The volume per atom and band gap on the k-point mesh shown in the table for 16 crystals of space group C2/m that contain oxygen are not measured but computed, using PBE+U as implemented in VASP. Zero stands for any gap under 0.1 eV.

```
crystal      volume per atom (Å³)  gap on the k-point mesh (eV)
Cr4Sn2O9F2                  12.21                           0.0
Cs2Cr2Sb2O7                 22.12                           1.6
Zn3FeCo3O8                  10.43                           0.0
Na4V2NiO6                   14.84                           1.5
Na3CoNi4O8                   9.86                           0.0
Fe2NiBi3O9                  12.60                           0.0
Mn2Cu3SbO6                  13.37                           0.6
V3MnHgO10                   13.98                           0.4
Cr3CoAg3O8                  12.87                           0.7
Ca2CoAs2O8                  14.63                           2.6
V2CrCoO8                    12.37                           0.6
Na2Fe2O3F2                  15.59                           3.1
V3CoAg4O8                   12.89                           0.7
Ca2Mn3O8                    11.99                           1.5
Na3Mn2PdO6                  11.54                           0.0
NiMoO4                      12.64                           3.2
```

Of all the crystals in the table, Cs2Cr2Sb2O7 has the largest volume per atom, at 22.12 Å³, whereas Na3CoNi4O8 has the smallest volume per atom, at 9.86 Å³. If we order the crystals by volume per atom, we see that those with a larger volume per atom mostly also have a larger band gap on the k-point mesh, though not in every case. V3MnHgO10 and Ca2Mn3O8 run against this tendency. V3MnHgO10 has the larger volume per atom (13.98 Å³ against 11.99 Å³), while its band gap on the k-point mesh of 0.4 eV is smaller than the 1.5 eV of Ca2Mn3O8. A close similarity in volume per atom does not guarantee one in band gap on the k-point mesh. V3CoAg4O8 (12.89 Å³) and NiMoO4 (12.64 Å³) are a case in point, with a band gap on the k-point mesh of 0.7 eV and 3.2 eV.